Survey of shear modulus and elastic constant C11 across crystals of space group I4mm

The table lists 17 crystals of space group I4mm with their shear modulus and elastic constant C11. All values were calculated with SevenNet-l3i5 in SevenNet. Calculations of this kind do not show whether all of these crystals can be made. Some of them exist only on paper.

```
crystal         shear modulus (GPa)  C11 (GPa)
TiTaNbC3                      172.3     508.47
TaNbVC3                       164.6     576.53
Ti2NbCN2                      149.4     469.85
ZrHfTiN3                      123.3     420.11
MnFeNi                        105.3     566.18
CoNiCu                         78.9     342.15
TiTaNbN3                       78.9     410.33
AlGaInN3                       72.9     416.96
TaNb3Ge4Sn2Sb2                 60.3     256.18
NaLaTiO4                       55.9     230.51
Sr3FeWO7                       55.8     222.31
CeNi2SiGe                      45.7     191.22
Mn2Ag3Pd3                      35.0     134.82
Al4CoNiPd2                     31.8     215.98
CoNiRuSi6                      31.6     203.11
NbVMo                          28.7     234.50
SrSc2HfGe2                     25.1      88.58
```

On the whole, the elastic constant C11 is higher where the shear modulus is higher. This is a tendency, not a law. CeNi2SiGe is an exception. Its shear modulus is higher than that of NbVMo (45.7 GPa against 28.7 GPa). Yet its elastic constant C11, 191.22 GPa, is lower than that of NbVMo, 234.50 GPa. Ti2NbCN2 is a further exception. Its shear modulus is higher than that of MnFeNi, 149.4 GPa against 105.3 GPa. Yet its elastic constant C11 is lower, 469.85 GPa against 566.18 GPa. We may divide the table into two groups. The 3 crystals that contain carbon have a mean elastic constant C11 of 518.28 GPa. The others have one of 280.92 GPa.